Using WC in Quantum ESPRESSO 7.5, we obtain the densities of states near the Fermi level of 8 crystals that contain titanium. The table below lists the results. A relaxation with r2SCAN provides the crystal structures used here. We take the mean atomic mass directly from the formula rather than from the calculations.

| crystal | structure | DOS within 0.2 eV of the Fermi level (states/eV per atom) | mean atomic mass (u) |
|---|---|---|---|
| TiTaV2Ge2 | P4mm | 0.45 | 79.33 |
| Ti2Al2Cu2PdPt | P-4m2 | 0.48 | 72.29 |
| ZrTi2Ta2N5 | R3m | 0.42 | 61.89 |
| TiCoSiGe | Pmn2_1 | 0.55 | 51.88 |
| Ba2TiNbO6 | P4/mmm | 0.21 | 51.14 |
| Zr2Ti2CN3 | R3m | 0.35 | 41.53 |
| TiVMoN3 | Imm2 | 0.63 | 39.46 |
| TiNiSi4 | Amm2 | 0.54 | 36.48 |

The density of states near the Fermi level ranges from 0.21 states/eV per atom for Ba2TiNbO6 to 0.63 states/eV per atom for TiVMoN3. Across the table, the density of states near the Fermi level gives no clear indication of the mean atomic mass.